## Crystals that contain oxygen: band gap and formation energy

For 9 crystals that contain oxygen, we calculated the band gap and formation energy with PBEsol, using ABINIT, and collect the results here. No calculation is needed for the mean atomic mass, which the formula fixes.

```json
[
  {"crystal": "AgH2ClO (Cmcm)", "band gap (eV)": 1.617, "mean atomic mass (u)": 32, "formation energy (eV/atom)": -0.7734},
  {"crystal": "ZnBe3TeO3 (Pm)", "band gap (eV)": 0.000, "mean atomic mass (u)": 34, "formation energy (eV/atom)": -1.6991},
  {"crystal": "Ga2O3 (R3m)", "band gap (eV)": 1.977, "mean atomic mass (u)": 37, "formation energy (eV/atom)": -1.8612},
  {"crystal": "SrCaNbGaO6 (I-4)", "band gap (eV)": 3.659, "mean atomic mass (u)": 39, "formation energy (eV/atom)": -2.7806},
  {"crystal": "ScNbO2 (R-3m)", "band gap (eV)": 0.000, "mean atomic mass (u)": 42, "formation energy (eV/atom)": -2.3259},
  {"crystal": "Ca3InO (Pm-3m)", "band gap (eV)": 0.000, "mean atomic mass (u)": 50, "formation energy (eV/atom)": -1.4698},
  {"crystal": "LaYO3 (P3m1)", "band gap (eV)": 4.002, "mean atomic mass (u)": 55, "formation energy (eV/atom)": -3.5205},
  {"crystal": "Sr3Hf2SnO9 (Cmmm)", "band gap (eV)": 3.913, "mean atomic mass (u)": 59, "formation energy (eV/atom)": -3.0458},
  {"crystal": "NbPb2SbO6 (Amm2)", "band gap (eV)": 0.526, "mean atomic mass (u)": 73, "formation energy (eV/atom)": -1.6436}
]
```

Crystals with a larger band gap tend to have a lower formation energy. AgH2ClO runs against this trend: its band gap is larger than that of ZnBe3TeO3 (1.617 eV against 0.000 eV), yet its formation energy, at -0.7734 eV/atom, is higher than the -1.6991 eV/atom of ZnBe3TeO3. NbPb2SbO6 is another exception: its band gap of 0.526 eV is larger than the 0.000 eV of ScNbO2, yet its formation energy of -1.6436 eV/atom is higher than the -2.3259 eV/atom of ScNbO2. Not all of these crystals are necessarily possible to make, since some exist only on paper, and calculations of this kind cannot decide this.